# Results for crystals that contain cobalt: net spin moments per atom

This entry records the net spin moments per atom of 11 crystals that contain cobalt. The values came from vdW-DF-cx calculations run in VASP. The calculations started from structures already relaxed with PBE. The mean atomic mass in the table was not calculated in these runs. It follows from the formula.

```
crystal     structure  mean atomic mass (u)  net moment per atom (μB)
Co2Pt2SiGe         Pm                101.46                      0.17
Al2CoCu        P4/mmm                 44.11                      0.09
Co2NiRhP2       P-62m                 56.90                      0.10
Al2FeCo        Pmc2_1                 42.19                      0.55
Co2Ni2SiGe         Pm                 55.99                      0.10
Co2Pd2SiGe         Pm                 71.90                      0.17
Ba2CoMoO6       Fm-3m                 52.55                      0.30
Fe7CoN2        P4/mmm                 47.79                      1.85
FeCo6Pt7       P4/mmm                126.79                      1.20
Fe2CoPd        P4/mmm                 69.26                      1.92
FeCoC2         Pmc2_1                 34.70                      0.71
```

At the top of the range for net spin moment per atom stood Fe2CoPd with 1.92 μB, and at the bottom stood Al2CoCu with 0.09 μB. Across these crystals, the mean atomic mass showed no clear dependence on the net spin moment per atom. The mean net spin moment per atom was 1.25 μB among the 5 crystals that contain iron and 0.15 μB among the rest. Whether every one of these crystals can actually be made was not settled by the calculations, and some are known only on paper.